Calculated outward shift of the neighbours, defect formation energy and maximum shift of a host atom of fluorine vacancies

In this table, 9 fluorine vacancies appear with their outward shift of the neighbours, defect formation energy and maximum shift of a host atom. None of the numbers were measured. All were calculated with SevenNet-0 in SevenNet.

| crystal | crystal structure | defect | mean outward shift of neighbours (Å) | defect formation energy (eV) | max. shift of a host atom (Å) |
|---|---|---|---|---|---|
| Na4CuPdF8 | P-1 | F vacancy (site 3 of 4), cell of 27 atoms | 0.7 | 2.5 | 0.971 |
| AgHF2 | R-3m | F vacancy, cell of 51 atoms | 0.0 | 3.1 | 0.433 |
| Cu2NF | P-4m2 | F vacancy, cell of 31 atoms | 0.0 | 3.2 | 0.401 |
| Mg3CdF8 | P2/m | F vacancy (site 4 of 4), cell of 23 atoms | 0.2 | 4.8 | 0.248 |
| BaCdPF | P4/nmm | F vacancy, cell of 31 atoms | 0.2 | 5.0 | 0.169 |
| LuF3 | P-3c1 | F vacancy (next to 6 F and 3 Lu), cell of 23 atoms | −0.5 | 5.0 | 0.708 |
| K3CO3F | R-3c | F vacancy, cell of 31 atoms | 0.1 | 5.1 | 0.111 |
| LaH2F | P6/mmm | F vacancy, cell of 31 atoms | 0.1 | 5.4 | 0.081 |
| Na2LiF3 | P-3m1 | F vacancy (next to 3 Li and 3 Na), cell of 23 atoms | 0.1 | 5.6 | 0.212 |

Of all entries, the F vacancy in Na4CuPdF8 has the largest maximum shift of a host atom (0.971 Å) and the F vacancy in LaH2F the smallest (0.081 Å). Sorting by defect formation energy brings out a trend: the maximum shift of a host atom is mostly smaller where the defect formation energy is higher, even if not in every case.

Against this tendency, the F vacancy in LuF3 has a higher defect formation energy than the F vacancy in Cu2NF (5.0 eV against 3.2 eV) but a larger maximum shift of a host atom (0.708 Å against 0.401 Å). The F vacancy in Na2LiF3 and the F vacancy in K3CO3F form a further exception. The defect formation energy of the F vacancy in Na2LiF3, 5.6 eV, is higher than the 5.1 eV of the F vacancy in K3CO3F, whereas the maximum shift of a host atom of the F vacancy in Na2LiF3, 0.212 Å, is larger than the 0.111 Å of the F vacancy in K3CO3F. For the F vacancy in LuF3 the defect formation energy is 5.0 eV, for the F vacancy in K3CO3F it is 5.1 eV, almost the same. The maximum shift of a host atom differs clearly, with 0.708 Å for the F vacancy in LuF3 and 0.111 Å for the F vacancy in K3CO3F.